Each row of the table below is one of 7 films that contain oxygen. The columns give the electron affinity, ionisation energy and band gap, which we calculated with revPBE+D3(BJ) in CP2K 2026.2. Before these calculations, the crystal structures had been relaxed with PBE.

| crystal | crystal structure | film | electron affinity (eV) | ionisation energy (eV) | band gap (eV) |
|---|---|---|---|---|---|
| GaInO3(100) | C2/m | 12.9 Å | 4.9 | 6.6 | 1.683 |
| Sn3PbO8(010) | Cmmm | 10.4 Å | 7.0 | 7.2 | 0.183 |
| Ba2PbO4(001) | I4/mmm | 6.7 Å | 2.1 | 3.6 | 1.532 |
| SnSiO4(110) | C222_1 | 15.8 Å | 5.8 | 8.4 | 2.577 |
| LaGaO3(11-20) | R-3c | 8.4 Å | 3.4 | 6.0 | 2.617 |
| AlGaO3(11-20) | R-3 | 9.9 Å | 4.7 | 6.9 | 2.218 |
| GaInCu2O4(11-20) | P-3m1 | 8.0 Å | 4.3 | 4.5 | 0.182 |

Of all the crystals, Sn3PbO8(010) had the largest electron affinity (7.0 eV), while Ba2PbO4(001) had the smallest (2.1 eV). The ionisation energy and the electron affinity tended to move together. Crystals whose ionisation energy was higher mostly had an electron affinity that was larger. Not all crystals followed this. Compared with Sn3PbO8(010), SnSiO4(110) had a higher ionisation energy, 8.4 eV against 7.2 eV, and still a smaller electron affinity, 5.8 eV against 7.0 eV.